We calculated the volume per atom, elastic constant C11 and estimated Vickers hardness of 9 crystals that contain indium with PET-OMat-S+D3(BJ), using UPET 0.3.1. The values are collected below.

```json
[
  {"crystal": "GaInN2", "structure": "P3m1", "volume per atom (Å³)": 13.6, "C11 (GPa)": 247.23, "estimated Vickers hardness (GPa)": 12},
  {"crystal": "AlInP2", "structure": "P-4m2", "volume per atom (Å³)": 22.7, "C11 (GPa)": 134.78, "estimated Vickers hardness (GPa)": 6},
  {"crystal": "Ga2InP3", "structure": "P6_3mc", "volume per atom (Å³)": 22.0, "C11 (GPa)": 130.02, "estimated Vickers hardness (GPa)": 6},
  {"crystal": "In2BAs2P", "structure": "I-4m2", "volume per atom (Å³)": 22.0, "C11 (GPa)": 117.57, "estimated Vickers hardness (GPa)": 5},
  {"crystal": "AlInAs2", "structure": "P-4m2", "volume per atom (Å³)": 25.5, "C11 (GPa)": 113.33, "estimated Vickers hardness (GPa)": 5},
  {"crystal": "Ga3InAs4", "structure": "P-4m2", "volume per atom (Å³)": 24.3, "C11 (GPa)": 112.84, "estimated Vickers hardness (GPa)": 5},
  {"crystal": "Al3In3As5P", "structure": "P3m1", "volume per atom (Å³)": 25.0, "C11 (GPa)": 109.23, "estimated Vickers hardness (GPa)": 5},
  {"crystal": "Ga4InAs4P", "structure": "I-4", "volume per atom (Å³)": 23.3, "C11 (GPa)": 105.50, "estimated Vickers hardness (GPa)": 6},
  {"crystal": "AlGaIn2Sb4", "structure": "P-4m2", "volume per atom (Å³)": 31.9, "C11 (GPa)": 78.42, "estimated Vickers hardness (GPa)": 3}
]
```

The highest elastic constant C11 in the table belongs to GaInN2 (247.23 GPa), the lowest to AlGaIn2Sb4 (78.42 GPa). The volume per atom mostly runs against the elastic constant C11. A crystal whose elastic constant C11 is higher usually has a smaller volume per atom. The tendency does not hold for AlInAs2 and Ga4InAs4P. With an elastic constant C11 of 113.33 GPa against 105.50 GPa, AlInAs2 still has a volume per atom of 25.5 Å³, which is larger than the 23.3 Å³ of Ga4InAs4P. Some of these crystals exist only on paper, and calculations of this kind cannot tell whether they can be made.